### Films with (010) faces: band gap, ionisation energy and surface energy

Below are the band gap, ionisation energy and surface energy of 7 films with (010) faces. Each value comes from a PBEsol calculation carried out in CP2K.

```
crystal           crystal structure    film  band gap (eV)  ionisation energy (eV)  surface energy (J/m²)
TiPdSi2(010)                 Pmc2_1   4.8 Å            0.2                    4.74                    1.5
ZrHfO4(010)                      Pc  10.5 Å            3.9                    7.33                    1.6
Sn2Sb2Te5(010)                   Cm   6.2 Å            0.6                    4.26                    0.2
BaSn2PbS4(010)                 C2/m   6.3 Å            0.6                    3.90                    0.6
NaAgH2F4(010)                  C2/m   8.8 Å            2.5                    5.65                    0.2
Ga2In2SbAs3(010)                 Cm   8.5 Å            0.8                    4.79                    0.5
SnSiO4(010)                    Cmmm  12.9 Å            1.4                    7.51                    1.2
```

The largest band gap belongs to ZrHfO4(010) (3.9 eV) and the smallest to TiPdSi2(010) (0.2 eV). On the whole, the band gap is larger where the ionisation energy is higher, although the rule is not strict. Not every pair fits, however. Compared with BaSn2PbS4(010), TiPdSi2(010) has the higher ionisation energy, 4.74 eV against 3.90 eV, and still its band gap of 0.2 eV is smaller than the 0.6 eV of BaSn2PbS4(010).